### Table of elastic constant C13 and Young's modulus across crystals that contain phosphorus

Using GFN1-xTB in tblite, we computed the elastic constant C13 and Young's modulus of 10 crystals that contain phosphorus. The table summarizes what came out.

```
crystal	structure	C13 (GPa)	Young's modulus (GPa)
Al4SbAsP2	R3m	40	47
Al2In5As3P4	R3m	42	54
AlIn6As2P5	R3m	43	57
In6P5N	P31m	43	66
AlIn3P4	P3m1	43	71
Al4As3P	P-4m2	56	79
Al3Ga3SbP5	P3m1	36	80
Ga4SbAsP2	I-42m	48	81
Al2AsP	I-42d	55	87
B6PN5	R3	82	637
```

In most rows, a higher Young's modulus is paired with a higher elastic constant C13. Treat this as a tendency, not a rule. Al3Ga3SbP5 and AlIn6As2P5 go against this tendency. The Young's modulus of Al3Ga3SbP5 (80 GPa) is higher than that of AlIn6As2P5 (57 GPa), yet its elastic constant C13 (36 GPa) is lower than the elastic constant C13 of AlIn6As2P5 (43 GPa). Al4As3P and Al3Ga3SbP5 are close in Young's modulus, at 79 GPa and 80 GPa, while their elastic constant C13 differs noticeably: 56 GPa for Al4As3P, 36 GPa for Al3Ga3SbP5. The Young's modulus spans a range from 47 GPa for Al4SbAsP2 up to 637 GPa for B6PN5. The 7 crystals that contain aluminium have a mean Young's modulus of 68 GPa. The others average 261 GPa.